Calculated Debye temperature, formation energy and maximum zone-centre phonon frequency without LO shift for crystals that contain oxygen

Below are Debye temperature, formation energy and maximum zone-centre phonon frequency without LO shift for 14 crystals that contain oxygen. They come from calculations with SevenNet-l3i5, carried out in SevenNet 0.13.0.

| crystal | structure | elastic Debye temperature (K) | formation energy (eV/atom) | max. phonon at Γ, no LO shift (cm⁻¹) |
|---|---|---|---|---|
| ZrO2 | fluorite | 585 | -3.28 | 547.10 |
| ScZrTaO6 | P4_2nm | 544 | -3.21 | 785.30 |
| Sc3Zn2GaO8 | Cm | 521 | -2.59 | 677.28 |
| LaTiAl2O6 | P-3m1 | 505 | -2.89 | 688.12 |
| TiTaNb2O8 | Pm | 495 | -2.62 | 612.25 |
| Mg3Zn4O7 | R3m | 454 | -1.93 | 597.35 |
| Ti2N2O | I4/mmm | 426 | -1.96 | 693.30 |
| Ir3RuO8 | Cmmm | 414 | -0.84 | 687.80 |
| Na2TaNbO6 | Pm | 363 | -2.52 | 852.12 |
| CaZn3O4 | P-43m | 345 | -1.74 | 486.49 |
| ZrHfNb2O8 | C222 | 302 | -2.88 | 731.53 |
| Sr2CuAuO4 | C2/m | 289 | -1.58 | 559.43 |
| HfGeO4 | F-43m | 261 | -2.48 | 984.78 |
| Na2HIO | Pnma | 155 | -1.34 | 3688.54 |

In most pairs of crystals, the one with the higher Debye temperature has the lower formation energy. For Mg3Zn4O7 and ZrHfNb2O8 the order is different: Mg3Zn4O7 has the higher Debye temperature (454 K versus 302 K), while its formation energy (-1.93 eV/atom) is higher than that of ZrHfNb2O8 (-2.88 eV/atom).

A further exception is Ir3RuO8 compared with HfGeO4. Although Ir3RuO8 has a higher Debye temperature (414 K versus 261 K), its formation energy of -0.84 eV/atom is higher than the -2.48 eV/atom found for HfGeO4. The Debye temperature is highest for ZrO2, with 585 K, and lowest for Na2HIO, with 155 K.